# Table: lattice parameter a and band gap of crystals of space group P3m1 that contain phosphorus

The table below lists the lattice parameter a and band gap of 8 crystals of space group P3m1 that contain phosphorus, calculated with WC in Quantum ESPRESSO.

| crystal | a (Å) | band gap (eV) |
|---|---|---|
| BaMg2AsP | 4.410 | 1.0 |
| SrMg2AsP | 4.342 | 1.3 |
| CaMg2AsP | 4.279 | 1.2 |
| LaAlP2 | 4.150 | 0.4 |
| AlInAsP | 4.078 | 1.1 |
| ScAlP2 | 4.009 | 1.6 |
| Al2InP3 | 3.970 | 1.2 |
| AlGaPN | 3.461 | 0.0 |

- At the top of the range for band gap is ScAlP2, with 1.6 eV. At the bottom is AlGaPN, with 0.0 eV.
- For this set of crystals, the lattice parameter a neither rises nor falls consistently with the band gap.
- The band gap does not change in one direction along the series CaMg2AsP 1.2 eV, SrMg2AsP 1.3 eV, BaMg2AsP 1.0 eV, even though only one element is replaced down its group.